# Table of crystals of space group P-3m1 with band gap and density

The band gap and density of 8 crystals of space group P-3m1 are given below. Each value is a calculated result. The calculations used PBE in the unnamed plane-wave code. Calculations with PBE usually underestimate band gaps compared with measurement. Densities from PBE are usually slightly too low. The reason is that its volumes are slightly larger than measured.

| crystal | band gap (eV) | density (g/cm³) |
|---|---|---|
| Be3CCl2 | 2.29 | 1.9 |
| AlO | 1.09 | 2.4 |
| Zn2O5 | 0.36 | 4.6 |
| Ba3As2 | 0.40 | 4.8 |
| InB2As3 | 0.00 | 5.2 |
| Ge2Sb2Te | 0.00 | 5.6 |
| Cs2Ir2B3Bi2 | 0.00 | 5.9 |
| Hf2AlN3 | 0.00 | 10.9 |

The density mostly falls as the band gap grows. A few crystals may break this pattern. An exception: Ba3As2 has a band gap of 0.40 eV, above the 0.36 eV of Zn2O5. Its density, 4.8 g/cm³, is higher than the 4.6 g/cm³ of Zn2O5.